Crystals of space group P4mm that contain oxygen: shear modulus and formation energy

In this exercise we work with 11 crystals of space group P4mm that contain oxygen, whose shear modulus and formation energy were computed at the MACE-MPA-0+D3(BJ) level in MACE.

```
crystal      shear modulus (GPa)  formation energy (eV/atom)
Cu2Bi2SeSO2                 34.1                      -0.828
TlSbO2                      12.2                      -1.198
ZnPb3O4                     16.4                      -1.229
MgSn5O6                     19.2                      -1.641
MgSn3O4                     18.2                      -1.718
MgPbO2                      20.8                      -1.810
Cs3TaNb2O9                  18.4                      -2.607
CaTi3Pb2O9                  42.6                      -2.786
BaSrZrSnO6                  84.7                      -2.960
KLaHfSnO6                   90.1                      -2.970
BaCaTi2O6                   53.3                      -3.311
```

Reading down the column, Cu2Bi2SeSO2 has the highest formation energy, -0.828 eV/atom, and BaCaTi2O6 the lowest, -3.311 eV/atom. As a rule, though not without exceptions, a higher formation energy goes with a lower shear modulus in this table. Against the tendency, Cu2Bi2SeSO2 combines a higher formation energy than MgSn3O4 (-0.828 eV/atom against -1.718 eV/atom) with a shear modulus that is higher (34.1 GPa against 18.2 GPa).